The table lists 6 crystals of two elements together with their shear modulus, volume per atom and bulk modulus, as calculated with LDA+U in VASP.

\begin{tabular}{lrrr}
\hline
crystal & shear modulus (GPa) & volume per atom (Å³) & bulk modulus (GPa) \\
\hline
TiO2 (P4\_2/mnm) & 114 & 10.502 & 240.89 \\
CdS (wurtzite) & 18 & 24.099 & 67.62 \\
CdO (rock salt) & 51 & 12.618 & 163.34 \\
TiO2 (fluorite) & 106 & 9.181 & 280.39 \\
TiO2 (I4\_1/amd) & 67 & 11.435 & 194.14 \\
MgO (rock salt) & 136 & 9.008 & 175.66 \\
\hline
\end{tabular}

None of the other crystals reaches the volume per atom of CdS, which is 24.099 Å³, and none goes below that of MgO, which is 9.008 Å³. Where the volume per atom is larger, the shear modulus is usually lower. TiO2 (P4_2/mnm) and TiO2 (fluorite) go against this. The volume per atom of TiO2 (P4_2/mnm) is larger (10.502 Å³ versus 9.181 Å³), but its shear modulus, 114 GPa, is higher than the 106 GPa of TiO2 (fluorite).